Debye temperature and mean nearest-neighbour distance for crystals of space group Imma, as calculated

For 15 crystals of space group Imma, the table gives the Debye temperature and mean nearest-neighbour distance. These are calculated values, obtained with PET-OMAD-S in UPET 0.3.1.

| crystal | elastic Debye temperature (K) | mean nearest-neighbour distance (Å) |
|---|---|---|
| MgSn2PbTe4 | 196 | 3.08 |
| TiVMo | 352 | 2.65 |
| AlGaH6 | 571 | 1.73 |
| Ge2SnN4 | 603 | 1.96 |
| ZrTaW | 230 | 2.82 |
| Cd2AgCCl | 250 | 2.41 |
| MgPtPb | 207 | 2.76 |
| TiVRe | 322 | 2.65 |
| ZrVRe | 262 | 2.74 |
| NbVC2 | 725 | 2.13 |
| K2Li2SeS | 299 | 2.76 |
| ScAlGa | 462 | 2.77 |
| ZrNbW | 247 | 2.85 |
| Pb2SeS | 191 | 2.98 |
| ZrSnS4 | 298 | 2.55 |

The mean nearest-neighbour distance is largest for MgSn2PbTe4, at 3.08 Å, and smallest for AlGaH6, at 1.73 Å. If we compare two crystals, the one with the higher Debye temperature will in most cases have the smaller mean nearest-neighbour distance. ScAlGa and Cd2AgCCl go against this. Although ScAlGa has the higher Debye temperature of the two (462 K and 250 K), its mean nearest-neighbour distance of 2.77 Å is larger than the 2.41 Å of Cd2AgCCl.

These calculations say nothing about whether each crystal can be made. Several are known only on paper.